Listed are 12 crystals of space group Pm with their density of states near the Fermi level, formation energy and mean nearest-neighbour distance, as calculated with r2SCAN in VASP 6.6.1.

```
crystal       DOS within 0.2 eV of the Fermi level (states/eV per atom)  formation energy (eV/atom)  mean nearest-neighbour distance (Å)
Al3InAsN3                                                           0.1                      -0.845                               1.9788
MgCdCo2O4                                                           0.1                      -1.561                               1.9902
PdPt2IrSi4                                                          0.2                      -0.696                               2.4103
Pt4SiGe3                                                            0.2                      -0.529                               2.4595
NiPtSiGe                                                            0.3                      -0.476                               2.3561
Ni3PtSi4                                                            0.3                      -0.527                               2.3007
In2Ag2Au3Sb3                                                        0.3                       0.023                               2.8205
Ni2PdRuGe4                                                          0.3                      -0.298                               2.4033
NiCuAg4Sn2                                                          0.3                       0.081                               2.6915
HfNiPd2Si4                                                          0.5                      -0.362                               2.4497
NbMoCN                                                              0.5                      -0.598                               2.1762
Ni3Au3Sn2                                                           0.5                       0.004                               2.6368
```

Of the crystals listed, NiCuAg4Sn2 has the highest formation energy (0.081 eV/atom) and MgCdCo2O4 the lowest formation energy (-1.561 eV/atom). Crystals with a higher formation energy mostly have a larger mean nearest-neighbour distance. The trend does not hold for Ni3PtSi4 and PdPt2IrSi4. With -0.527 eV/atom against -0.696 eV/atom, the formation energy of Ni3PtSi4 is higher, while its mean nearest-neighbour distance, 2.3007 Å against 2.4103 Å, is smaller.